# The formation energy and mean nearest-neighbour distance of some crystals of two elements

Below are 15 crystals of two elements. Their formation energy and mean nearest-neighbour distance come from calculations with PET-OMAD-S in UPET.

```
crystal  structure  formation energy (eV/atom)  mean nearest-neighbour distance (Å)
LaB6         Pm-3m                     −0.3909                                1.862
WC         WC type                     −0.2364                                2.193
Ge11Sn3        R3m                      0.0419                                2.503
Ag2Mo3        C2/m                      0.4606                                2.604
Rh3W      P6_3/mmc                     −0.3062                                2.672
TiIr3       I4/mmm                     −0.5995                                2.704
Nb2Pd       P4/nmm                     −0.2281                                2.731
HfIn          Pnma                     −0.0611                                2.831
ZnTe     NiAs type                     −0.1438                                2.843
Al3Sn         C2/m                      0.1263                                2.865
ZrAg2       I4/mmm                     −0.0927                                2.866
InAu        P4/mmm                     −0.1098                                2.886
Ta3In5       Im-3m                      0.4299                                2.948
YNb        WC type                      0.4834                                3.166
KCl      CsCl type                     −1.9329                                3.237
```

The largest mean nearest-neighbour distance belongs to KCl, with 3.237 Å. The smallest mean nearest-neighbour distance belongs to LaB6, with 1.862 Å. For these crystals, the formation energy does not follow the mean nearest-neighbour distance in any clear way.